### Gallium-doped crystals: change in volume per atom and substitution energy

The table below lists change in volume per atom and substitution energy for 11 gallium-doped crystals. All values are calculated, using PBEsol in VASP 6.6.1.

| crystal | crystal structure | defect | change in volume (%) | substitution energy (eV) |
|---|---|---|---|---|
| Na2CdSiO4 | C222_1 | Ga-doped, cell of 32 atoms | 1.4 | 5.825 |
| Si2SnN4 | Pm | Ga-doped, cell of 28 atoms | 1.6 | 3.732 |
| Ti3Si3N8 | P-6 | Ga-doped, cell of 28 atoms | -0.1 | 3.596 |
| ZrHfGe2O8 | I-4 | Ga-doped, cell of 24 atoms | 0.9 | 1.621 |
| Zn4CdSe4S | R3m | Ga-doped, cell of 30 atoms | 1.4 | 1.086 |
| Ge2SiN4 | spinel | Ga-doped, cell of 28 atoms | 0.5 | 0.940 |
| Si7Ge | Pm | Ga-doped, cell of 32 atoms | 0.1 | 0.571 |
| AlNi | CsCl type | Ga-doped, cell of 32 atoms | 0.1 | 0.508 |
| Al6CuPt | P4/mmm | Ga-doped, cell of 32 atoms | 0.1 | 0.040 |
| TaNbAl6 | C2/m | Ga-doped, cell of 24 atoms | 0.0 | 0.003 |
| AuPd | R-3m | Ga-doped, cell of 32 atoms | -0.6 | -1.404 |

There is a rough trend. A larger change in volume per atom mostly comes with a higher substitution energy. It doesn't hold for every pair. Ga-doped Ge2SiN4 has a change in volume per atom of 0.5 % and Ga-doped Ti3Si3N8 one of -0.1 %. Still, the substitution energy of Ga-doped Ge2SiN4 (0.940 eV) is lower than that of Ga-doped Ti3Si3N8 (3.596 eV). The highest substitution energy in the table belongs to Ga-doped Na2CdSiO4 (5.825 eV). The lowest belongs to Ga-doped AuPd (-1.404 eV).

The energies are for neutral defects, with atoms exchanged with the pure elements.